# Values of outward shift of the neighbours and maximum shift of a host atom across point defects in crystals that contain gold

The table lists the outward shift of the neighbours and maximum shift of a host atom of 7 point defects in crystals that contain gold, calculated with r2SCAN+D3(BJ) in the unnamed code.

```
crystal     crystal structure                                                                                defect  mean outward shift of neighbours (Å)  max. shift of a host atom (Å)
AuSe                     C2/m                                            Se vacancy (site 1 of 2), cell of 23 atoms                                −0.256                            0.9
Cd8Au5                  I-43m                                           Au vacancy (12-fold site), cell of 25 atoms                                −0.007                            0.6
K2AuBr4                P4/mmm                                                          Br vacancy, cell of 27 atoms                                −0.132                            0.4
BaCaAu2Sb2              P-3m1                                                          Au vacancy, cell of 23 atoms                                −0.120                            0.2
Sc2Au2GeSn              P-4m2                                            Sc vacancy (site 1 of 2), cell of 23 atoms                                −0.010                            0.1
Mg4Ag3Au                Im-3m                                                   Mg-on-Au antisite, cell of 64 atoms                                 0.102                            0.1
SrAuSi3                  I4mm  Si vacancy (4-fold site), +0.75% biaxial strain in the (001) plane, cell of 24 atoms                                 0.096                            0.1
```

With 0.102 Å, the Mg-on-Au antisite in Mg4Ag3Au shows the largest outward shift of the neighbours. The Se vacancy in AuSe shows the smallest, with −0.256 Å. A larger outward shift of the neighbours mostly goes with a smaller maximum shift of a host atom. The Au vacancy in Cd8Au5 departs from this trend: its outward shift of the neighbours of −0.007 Å exceeds the −0.120 Å of the Au vacancy in BaCaAu2Sb2, yet its maximum shift of a host atom of 0.6 Å is larger than the 0.2 Å of the Au vacancy in BaCaAu2Sb2.